# Formation energy and minimum direct gap computed for crystals of four elements

For 6 crystals of four elements, formation energy and minimum direct gap were computed at the PBE+D3(BJ) level with GPAW, as listed below. Unlike the other columns, mean atomic mass follows directly from the formula.

```
crystal            formation energy (eV/atom)  mean atomic mass (u)  minimum direct gap (eV)
Bi4TeSe4O (Cm)                        -0.4311                   130                      0.3
ScInTeSe2 (R3m)                       -0.9457                    89                      1.3
Mo2TeSe2S (P-3m1)                     -0.6335                    85                      0.8
Zr3HfSe6S2 (Pm)                       -1.4332                    83                      0.3
ZrTiSn2S8 (P2)                        -0.9877                    53                      0.3
Al2AsPO8 (P222)                       -1.9048                    24                      3.6
```

Bi4TeSe4O has the highest formation energy in the table, -0.4311 eV/atom, and Al2AsPO8 the lowest, -1.9048 eV/atom. Crystals with a higher mean atomic mass mostly have a higher formation energy as well.

ScInTeSe2 and Mo2TeSe2S go against this: ScInTeSe2 has the higher mean atomic mass (89 u against 85 u), yet its formation energy is lower, -0.9457 eV/atom against -0.6335 eV/atom. 3 entries contain tellurium. Their formation energy averages -0.6701 eV/atom, compared with -1.4419 eV/atom for the others.